## Calculated effective electron mass and band gap of crystals of four elements

The table lists the effective electron mass and band gap of 7 crystals of four elements, calculated with PBEsol+D3 in GPAW. Structure relaxation was done separately, with PBE+D3(BJ), before these calculations.

| crystal | structure | electron mass (mₑ) | band gap (eV) |
|---|---|---|---|
| BiSbTeSe2 | R3m | 0.12 | 0.3 |
| Ga4Te2SeS | P3m1 | 0.14 | 0.4 |
| NaAuICl | Pmm2 | 0.21 | 0.7 |
| Al4Te2SeS | P3m1 | 0.43 | 0.8 |
| LiAuICl | Pmm2 | 0.25 | 1.2 |
| Sb2SeSI2 | Pmn2_1 | 0.31 | 1.3 |
| SbI3ClF7 | P1 | 3.10 | 1.5 |

Of all entries, the band gap is largest for SbI3ClF7, at 1.5 eV, and smallest for BiSbTeSe2, at 0.3 eV. Across the table, band gap and effective electron mass largely rise together. The trend does not hold for LiAuICl compared with Al4Te2SeS. With a band gap of 1.2 eV against 0.8 eV, LiAuICl still has the smaller effective electron mass, 0.25 mₑ against 0.43 mₑ. Crystals that contain tellurium, 3 in total, average 0.5 eV in band gap. The remaining crystals average 1.2 eV.